The table lists 6 crystals that contain copper with their net spin moment per atom, volume per atom and degree of spin polarisation near the Fermi level. All values were calculated with LDA in SIESTA 5.4.2.

\begin{tabular}{lrrrr}
\hline
crystal & structure & net moment per atom (μB) & volume per atom (Å³) & degree of spin polarisation (\%) \\
\hline
CoCuAgIr & P3m1 & 0.5 & 12.99 & 14.03 \\
CoCuRhIr & P3m1 & 0.6 & 12.34 & 17.83 \\
Al2Co5Cu & P3m1 & 0.7 & 10.90 & 27.16 \\
Co5CuAg2 & P3m1 & 1.0 & 11.83 & 58.23 \\
InCuSn2O6 & Pmm2 & 0.0 & 13.74 & 64.07 \\
Co2CuAg3 & P2/m & 0.5 & 13.47 & 67.27 \\
\hline
\end{tabular}

As a tendency, the net spin moment per atom is smaller in crystals whose volume per atom is larger. An exception to the trend: Co5CuAg2 has a larger volume per atom than Al2Co5Cu (11.83 Å³ against 10.90 Å³), but a larger net spin moment per atom (1.0 μB against 0.7 μB). The largest volume per atom belongs to InCuSn2O6, at 13.74 Å³. The smallest belongs to Al2Co5Cu, at 10.90 Å³.